### Computed work function and maximum atomic spin moment for a set of films with (001) faces

Listed below are 9 films with (001) faces together with their work function and maximum atomic spin moment. Each value comes from a calculation with PBEsol in the unnamed plane-wave code.

```
crystal,crystal structure,film,work function (eV),max. spin moment of an atom (μB)
Al3Fe2(001),I4/mmm,14.2 Å,3.27,0.00
NbMnSi2(001),P2_1,14.3 Å,3.60,0.71
Al3Fe4(001),I4/mmm,9.8 Å,3.74,2.05
Fe2As(001),P4/nmm,17.3 Å,3.96,2.47
Co6Ru(001),C2/m,5.5 Å,4.25,1.78
Co(001),fcc,3.5 Å,4.76,1.78
FeCo4Ni4(001),I4/mmm,3.5 Å,4.86,2.88
CoRh(001),C2/m,7.9 Å,4.91,1.92
FeCo2(001),–,"8 Å, Fe at the surface",5.13,2.69
```

In most cases, a larger maximum atomic spin moment goes together with a larger work function. Comparing Al3Fe4(001) with Co(001) shows an exception. The maximum atomic spin moment of Al3Fe4(001) is larger (2.05 μB against 1.78 μB), while its work function is smaller (3.74 eV against 4.76 eV). The same departure from the tendency is seen for Fe2As(001) relative to CoRh(001). Fe2As(001) has a larger maximum atomic spin moment, 2.47 μB as opposed to 1.92 μB. Its work function is nevertheless smaller, at 3.96 eV compared with 4.91 eV for CoRh(001). The largest maximum atomic spin moment in the table belongs to FeCo4Ni4(001) (2.88 μB), and the smallest belongs to Al3Fe2(001) (0.00 μB). Of the crystals in the table, 5 contain cobalt. Their mean maximum atomic spin moment is 2.21 μB, while the remaining crystals average 1.31 μB.